**The band gap, mean nearest-neighbour distance, formation energy and density of crystals of space group Immm**

Listed below are 8 crystals of space group Immm with their band gap, mean nearest-neighbour distance, formation energy and density, each worked out in ABINIT 10.8.3 with PBEsol.

| crystal | band gap (eV) | mean nearest-neighbour distance (Å) | formation energy (eV/atom) | density (g/cm³) |
|---|---|---|---|---|
| TaPd2 | 0.0 | 2.76 | -0.483 | 14.267 |
| Hf2TiC3 | 0.0 | 2.24 | -0.936 | 10.590 |
| W3SnO8 | 0.0 | 1.99 | -1.798 | 9.620 |
| Sc3In2N5 | 1.1 | 2.24 | -1.175 | 6.150 |
| Si2GeSnO8 | 2.5 | 1.82 | -2.159 | 5.596 |
| Ca2MgSe3 | 2.1 | 2.82 | -1.764 | 3.998 |
| Ca2MgO3 | 4.1 | 2.24 | -2.878 | 3.459 |
| Ca2MgS3 | 2.4 | 2.69 | -1.952 | 2.679 |

The band gap and the density mostly pull in opposite directions here: a larger band gap usually comes with a lower density. Not all crystals follow this pattern. The band gap is larger for Si2GeSnO8 (2.5 eV) than for Ca2MgSe3 (2.1 eV), whereas the density of Si2GeSnO8 (5.596 g/cm³) is higher than that of Ca2MgSe3 (3.998 g/cm³). The series Ca2MgO3 4.1 eV, Ca2MgS3 2.4 eV, Ca2MgSe3 2.1 eV changes only one element, each time to the next one down the group, and the band gap goes down every time.